**Computed band gaps for crystals that contain sodium**

We ran WC in Quantum ESPRESSO on 7 crystals that contain sodium. What came out is the band gaps you see in the table. The structures weren't relaxed with the same method. That was done beforehand with r2SCAN. One column doesn't come from the calculations: the mean atomic mass. You get that from the formula.

```json
[
  {"crystal": "NaLaSi2O6", "structure": "P4/mmm", "band gap (eV)": 3.19, "mean atomic mass (u)": 31.4},
  {"crystal": "NaLiTa2O6", "structure": "R32", "band gap (eV)": 3.02, "mean atomic mass (u)": 48.8},
  {"crystal": "NaSbO2", "structure": "C2/c", "band gap (eV)": 1.34, "mean atomic mass (u)": 44.2},
  {"crystal": "Ba3NaP", "structure": "P6_3/mmc", "band gap (eV)": 0.00, "mean atomic mass (u)": 93.2},
  {"crystal": "Na2SrSiS4", "structure": "P-42c", "band gap (eV)": 2.11, "mean atomic mass (u)": 36.2},
  {"crystal": "Na2HgSiO4", "structure": "C222_1", "band gap (eV)": 1.57, "mean atomic mass (u)": 42.3},
  {"crystal": "Ba3NaN", "structure": "P6_3/mmc", "band gap (eV)": 0.00, "mean atomic mass (u)": 89.8}
]
```

Average the band gap over the 4 crystals that contain oxygen. You get 2.28 eV. Over the rest, 0.70 eV. The band gap and the mean atomic mass mostly pull in opposite directions. The crystals with the larger band gap tend to have the lower mean atomic mass. The trend isn't perfect. Compare NaLiTa2O6 with Na2HgSiO4. Band gap: 3.02 eV and 1.57 eV. Mean atomic mass: 48.8 u and 42.3 u. So NaLiTa2O6 has the larger band gap, but its mean atomic mass is higher. These results say nothing about whether the crystals can be made. Some of them have only been proposed on paper.